## Crystals of space group Cm and their calculated band gaps

For 8 crystals of space group Cm, the band gaps given here were obtained from HSE06@PBE calculations carried out with GPAW 26.7.0. The geometries were taken from an earlier relaxation with PBE. Unlike the other columns, the mean atomic mass is derived from the formula rather than calculated.

| crystal | band gap (eV) | mean atomic mass (u) |
|---|---|---|
| Mg2CdO3 | 2.751 | 34.84 |
| HfNb2GeO8 | 2.744 | 47.08 |
| K4P3Cl3 | 2.709 | 35.57 |
| K4P3I3 | 2.677 | 63.00 |
| K4P3Br3 | 2.639 | 48.90 |
| K2Na3Ag3Se4 | 1.758 | 65.56 |
| AlB4SbAs4 | 1.262 | 49.17 |
| ZnCdHgTe3 | 0.872 | 126.86 |

The band gap ranges from 0.872 eV for ZnCdHgTe3 up to 2.751 eV for Mg2CdO3. In general, a larger band gap goes along with a lower mean atomic mass in this set. HfNb2GeO8 and K4P3Cl3 go against this: HfNb2GeO8 has the larger band gap of the two (2.744 eV against 2.709 eV), yet its mean atomic mass is higher (47.08 u against 35.57 u). Along the series K4P3Cl3 2.709 eV, K4P3Br3 2.639 eV, K4P3I3 2.677 eV, the band gap does not change in one direction all the way.